### Calculated density of states near the Fermi level, mean nearest-neighbour distance and Fermi velocity of crystals of two elements

Calculations with PBEsol in VASP 6.6.1 provided the density of states near the Fermi level, mean nearest-neighbour distance and Fermi velocity of 11 crystals of two elements, which are listed in the table below. The mean atomic mass in the table is not a calculated result but follows directly from the chemical formula.

\begin{tabular}{lrrrrr}
\hline
crystal & structure & DOS within 0.2 eV of the Fermi level (states/eV per atom) & mean nearest-neighbour distance (Å) & mean atomic mass (u) & mean Fermi velocity (×10⁵ m/s) \\
\hline
Si2Ge & I4/mmm & 0.45 & 2.6568 & 43 & 14.3 \\
NbW & P4/mmm & 0.64 & 2.6681 & 138 & 7.4 \\
Ti3W & R-3m & 1.74 & 2.7403 & 82 & 2.9 \\
ZrCd & P4/nmm & 0.70 & 3.0556 & 102 & 3.7 \\
RhIr3 & I4/mmm & 1.00 & 2.6996 & 170 & 5.6 \\
Co2Cu & P4/mmm & 1.37 & 2.3397 & 60 & 2.6 \\
HfTi & R-3m & 1.61 & 2.9882 & 113 & 3.8 \\
Ru2N & R-3m & 1.01 & 2.1157 & 72 & 4.6 \\
GaSb & NiAs type & 0.56 & 2.8644 & 96 & 9.6 \\
AlTl & Cmmm & 0.45 & 3.0527 & 116 & 13.5 \\
AgTe & zinc blende & 0.80 & 2.6846 & 118 & 6.0 \\
\hline
\end{tabular}

Crystals with a higher density of states near the Fermi level tend to have a lower Fermi velocity. The trend does not hold for RhIr3 and ZrCd. Although the density of states near the Fermi level of RhIr3 is higher, at 1.00 states/eV per atom compared with 0.70 states/eV per atom, its Fermi velocity is higher: 5.6 ×10⁵ m/s against 3.7 ×10⁵ m/s. The Fermi velocity ranges from 2.6 ×10⁵ m/s for Co2Cu to 14.3 ×10⁵ m/s for Si2Ge.